The following 13 crystals that contain carbon are listed with their band gaps, as calculated with DD-PBE0 in the program VASP 6.6.1. All structures used here had previously been relaxed with HSE06. The mean atomic mass requires no calculation beyond the formula, so it is not a computed result.

| crystal | band gap (eV) | mean atomic mass (u) |
|---|---|---|
| Be2C (antifluorite) | 2.03 | 10 |
| MgBe7C4 (P-43m) | 1.80 | 11 |
| Li2CO3 (P6_3/mcm) | 7.86 | 12 |
| CN (Pnnm) | 5.59 | 13 |
| SiC3N4 (Pm) | 2.77 | 15 |
| MgBeC (half-Heusler) | 1.72 | 15 |
| SiCN2 (Pmn2_1) | 2.88 | 17 |
| Mg3BeC2 (Pn-3m) | 1.36 | 18 |
| Na2CO3 (P6_3/mcm) | 9.00 | 18 |
| Si3CN4 (Pm) | 2.11 | 19 |
| SiC (P6_3mc) | 3.02 | 20 |
| Mg2C (antifluorite) | 1.39 | 20 |
| K2CO3 (P6_3/mcm) | 8.43 | 23 |

The band gap does not follow the mean atomic mass in any clear way for these crystals. The band gap ranges from 1.36 eV for Mg3BeC2 to 9.00 eV for Na2CO3. The 3 crystals that contain oxygen have a mean band gap of 8.43 eV, compared with 2.47 eV for the others.